The table below lists the formation energy, minimum direct gap and effective electron mass I have calculated so far for 14 crystals that contain oxygen, using PBEsol in Quantum ESPRESSO 7.5. I list the mean atomic mass for reference. It comes from the chemical formula, not from the calculations.

```
crystal,structure,mean atomic mass (u),formation energy (eV/atom),minimum direct gap (eV),electron mass (mₑ)
YSc2AlO6,R-3,30.2,-3.388,4.6,1.7
NbPO5,Pnma,29.1,-2.580,2.4,0.8
MgZn2GeO4,Ima2,36.5,-1.510,1.2,0.8
NbVWO8,Cm,41.4,-2.386,1.9,0.7
BaCaTi2O6,Fm-3m,36.9,-3.197,1.8,0.6
Si2GeO6,C222,25.0,-2.442,4.7,0.5
LaYAl2O6,P4/mmm,37.8,-3.354,3.2,0.5
Hf2ZnO5,Cmcm,62.8,-3.024,4.0,0.5
YGaO3,Pnma,41.3,-2.829,4.0,0.5
CsLiNb2O6,R32,42.2,-2.411,1.5,0.4
Mg2GeO4,I-42d,26.5,-2.349,3.3,0.4
Ba2Bi2Se3O2,C2/m,106.8,-1.531,1.3,0.3
Mg5Hg2O7,R-3m,45.3,-1.986,1.0,0.3
In6TeO12,R-3,53.1,-1.512,1.1,0.2
```

Broadly, a crystal with a larger minimum direct gap has a lower formation energy in these results. I note an exception in Si2GeO6 compared with LaYAl2O6: its minimum direct gap is larger (4.7 eV versus 3.2 eV), while its formation energy is higher (-2.442 eV/atom versus -3.354 eV/atom). Mg2GeO4 and BaCaTi2O6 break the tendency as well. In my results Mg2GeO4 has the larger minimum direct gap, 3.3 eV against 1.8 eV for BaCaTi2O6, while its formation energy of -2.349 eV/atom is higher than the -3.197 eV/atom I obtained for BaCaTi2O6. Among these results, Mg5Hg2O7 has the smallest minimum direct gap (1.0 eV) and Si2GeO6 the largest minimum direct gap (4.7 eV).